We ran PBE calculations in VASP for 9 crystals of two elements, and the table shows the resulting mean nearest-neighbour distance, c-axis product of resistivity and mean free path and basal-plane Drude plasma energy. The mean atomic mass is not a calculated result. It follows directly from the formula.

| crystal | structure | mean nearest-neighbour distance (Å) | mean atomic mass (u) | c-axis product of resistivity and mean free path (×10⁻¹⁶ Ω m²) | basal-plane Drude plasma energy (eV) |
|---|---|---|---|---|---|
| Hf2Pd | I4/mmm | 2.889 | 154.47 | 12.275 | 4.6 |
| Ti5Al | P-62m | 2.833 | 44.39 | 15.279 | 2.5 |
| CoPd | P4/mmm | 2.656 | 82.68 | 6.501 | 6.5 |
| NiRu | P3m1 | 2.541 | 79.88 | 8.357 | 5.9 |
| Ti5Co | R-3m | 2.535 | 49.71 | 10.388 | 3.1 |
| TiCo | R-3m | 2.487 | 53.40 | 11.081 | 3.2 |
| IrS2 | rutile | 2.344 | 85.45 | 9.915 | 3.7 |
| TaC2 | P6/mmm | 2.052 | 68.32 | 4.423 | 9.9 |
| IrO2 | rutile | 1.980 | 74.74 | 16.130 | 4.1 |

At the upper end of the c-axis product of resistivity and mean free path range is IrO2, with 16.130 ×10⁻¹⁶ Ω m². At the lower end is TaC2, with 4.423 ×10⁻¹⁶ Ω m². The c-axis product of resistivity and mean free path mostly runs against the basal-plane Drude plasma energy: when the basal-plane Drude plasma energy is higher, the c-axis product of resistivity and mean free path is usually smaller. The trend does not hold for IrO2 and Ti5Co. IrO2 has a higher basal-plane Drude plasma energy than Ti5Co (4.1 eV and 3.1 eV). Its c-axis product of resistivity and mean free path of 16.130 ×10⁻¹⁶ Ω m² is still larger than the 10.388 ×10⁻¹⁶ Ω m² of Ti5Co. The same happens with Hf2Pd and IrS2. Although Hf2Pd has a higher basal-plane Drude plasma energy than IrS2 (4.6 eV versus 3.7 eV), its c-axis product of resistivity and mean free path of 12.275 ×10⁻¹⁶ Ω m² is larger than that of IrS2, which is 9.915 ×10⁻¹⁶ Ω m².